**Results for films with (001) faces: density of states near the Fermi level, work function and maximum atomic spin moment**

Below are 18 films with (001) faces, each with its density of states near the Fermi level, work function and maximum atomic spin moment as calculated with PBEsol in VASP 6.6.1.

\begin{tabular}{lrrrrr}
\hline
crystal & crystal structure & film & DOS within 0.2 eV of the Fermi level (states/eV per atom) & work function (eV) & max. spin moment of an atom (μB) \\
\hline
Fe2C(001) & Pnnm & 7.0 Å & 0.9 & 4.610 & 2.10 \\
CoCu(001) & – & 7 Å, Co at the surface & 1.2 & 4.938 & 1.85 \\
Co4Ni2Pd3(001) & – & 12 Å, Ni at the surface & 1.4 & 4.586 & 1.77 \\
CoRuSi2(001) & P2\_1 & 13.7 Å & 0.5 & 4.603 & 0.52 \\
FeCo3(001) & C2/c & 4.0 Å & 1.3 & 5.061 & 2.68 \\
CrO2(001) & P4\_2/mnm & 7.2 Å & 0.2 & 5.949 & 2.61 \\
Sm2Y(001) & – & 8 Å, Sm at the surface & 6.3 & 2.845 & 5.73 \\
Co2PdIr(001) & – & 9 Å, Ir at the surface & 1.4 & 5.469 & 1.81 \\
PrN(001) & rock salt & 5.0 Å & 3.5 & 1.892 & 1.77 \\
Mn2ZnS3(001) & Immm & 16.0 Å & 0.4 & 4.237 & 4.09 \\
Mg2Mn3O5(001) & – & 11 Å, Mg at the surface & 0.3 & 2.346 & 4.22 \\
NiCu(001) & – & 8 Å, Cu at the surface & 1.2 & 4.470 & 0.30 \\
CoCu5(001) & P2/m & 12.4 Å & 0.7 & 4.957 & 1.38 \\
CoCu3(001) & Cmcm & 5.3 Å & 0.9 & 4.760 & 1.74 \\
Fe2Si(001) & I4/mmm & 13.2 Å & 0.9 & 4.639 & 2.19 \\
Fe3RuSi4(001) & – & 9 Å, Ru at the surface & 0.9 & 4.540 & 0.53 \\
Mn2Fe3(001) & – & 13 Å, Mn at the surface & 1.2 & 4.078 & 3.40 \\
MgMnGe(001) & P4/nmm & 6.4 Å & 0.7 & 3.558 & 2.25 \\
\hline
\end{tabular}

The work function does not follow the maximum atomic spin moment in any clear way here. The largest maximum atomic spin moment belongs to Sm2Y(001) (5.73 μB), the smallest to NiCu(001) (0.30 μB).